This table holds 7 films that contain germanium. The surface energy relative to the bulk and H2, band gap and ionisation energy shown for each were calculated with PBEsol in VASP.

| crystal | crystal structure | film | surface energy against bulk and H2 (J/m²) | band gap (eV) | ionisation energy (eV) |
|---|---|---|---|---|---|
| Si3Ge(010) | Pmn2_1 | 7.8 Å, H-capped | 0.2 | 1.1 | 4.71 |
| Ge5Sn(100) | I-4m2 | 8.2 Å, H-capped | 0.3 | 0.6 | 4.34 |
| Ge2Sn(100) | C2/m | 12.6 Å, H-capped | 0.4 | 0.2 | 4.29 |
| GeSn(100) | Pmma | 4.3 Å, H-capped | 0.3 | 1.4 | 4.85 |
| Ge3Sn(11-20) | R3m | 6.3 Å, H-capped | 0.3 | 1.0 | 4.60 |
| SiGe(11-20) | wurtzite | 5.9 Å, H-capped | 0.2 | 2.1 | 5.07 |
| SiGe4Sn(100) | Imm2 | 8.2 Å, H-capped | 0.3 | 0.7 | 4.43 |

The highest ionisation energy in the table belongs to SiGe(11-20) (5.07 eV), the lowest to Ge2Sn(100) (4.29 eV). Without a single exception, the ranking by ionisation energy repeats the ranking by band gap.